**Films that contain iodine: calculated band gap, mean nearest-neighbour distance, electron affinity and ionisation energy**

The following table summarizes calculated band gap, mean nearest-neighbour distance, electron affinity and ionisation energy for 9 films that contain iodine. The calculations employed PBE as implemented in Quantum ESPRESSO.

| crystal | crystal structure | film | band gap (eV) | mean nearest-neighbour distance (Å) | electron affinity (eV) | ionisation energy (eV) |
|---|---|---|---|---|---|---|
| CsPbI3(010) | Pnma | 9.8 Å | 2.79 | 3.23 | 2.98 | 5.775 |
| Ca2PI(11-20) | R-3m | 12.9 Å | 1.52 | 2.91 | 2.38 | 3.900 |
| Ag2IBr(100) | P4/nmm | 6.4 Å | 0.51 | 2.63 | 4.81 | 5.325 |
| CsInI2(10-10) | P-3m1 | 13.4 Å | 2.48 | 3.49 | 2.65 | 5.134 |
| MgHf2IN3(110) | P4/mmm | 4.5 Å | 1.29 | 2.22 | 3.55 | 4.839 |
| Cs6IClO2(11-20) | P-6m2 | 16.2 Å | 1.24 | 3.01 | 1.13 | 2.378 |
| CsI3(001) | Pnma | 15.7 Å | 1.92 | 3.19 | 4.14 | 6.056 |
| K4I2O(100) | I4/mmm | 5.4 Å | 1.36 | 2.84 | 1.74 | 3.102 |
| Cu2ICl(010) | Pmc2_1 | 21.0 Å | 0.81 | 2.43 | 3.96 | 4.765 |

The largest mean nearest-neighbour distance in the table, 3.49 Å, belongs to CsInI2(10-10), and the smallest, 2.22 Å, to MgHf2IN3(110). In general, the band gap is larger where the mean nearest-neighbour distance is larger, although the relation is not strict. One departure from the trend concerns Ag2IBr(100) and MgHf2IN3(110): the mean nearest-neighbour distance of Ag2IBr(100) is larger (2.63 Å versus 2.22 Å), yet its band gap (0.51 eV) is smaller than that of MgHf2IN3(110) (1.29 eV).